Computed defect formation energy and maximum shift of a host atom for point defects in crystals that contain iodine

The table lists the defect formation energy and maximum shift of a host atom of 7 point defects in crystals that contain iodine, calculated with PBEsol in VASP.

| crystal | crystal structure | defect | defect formation energy (eV) | max. shift of a host atom (Å) |
|---|---|---|---|---|
| NaI | rock salt | Na vacancy, cell of 31 atoms | 3.6 | 0.051 |
| CuI | zinc blende | I interstitial, cell of 33 atoms | 2.3 | 0.778 |
| LiIO3 | P6_3 | Li vacancy, cell of 29 atoms | 4.8 | 0.417 |
| Na3Ag3I2O2 | P-4m2 | O interstitial, cell of 31 atoms | 0.2 | 0.495 |
| Nb3C2I | P-3m1 | C vacancy, cell of 23 atoms | 1.4 | 0.101 |
| MgI2 | – | Mg vacancy, sheet, cell of 35 atoms | 1.3 | 0.079 |
| Rb2IBr | P4/mmm | Rb vacancy (next to 4 Br and 2 I), cell of 31 atoms | 4.6 | 0.217 |

Values of maximum shift of a host atom range from 0.051 Å for the Na vacancy in NaI to 0.778 Å for the I interstitial in CuI. No clear trend connects defect formation energy with maximum shift of a host atom in this set.

All defects are treated as neutral. Their energies are given for exchange of atoms with the pure elements.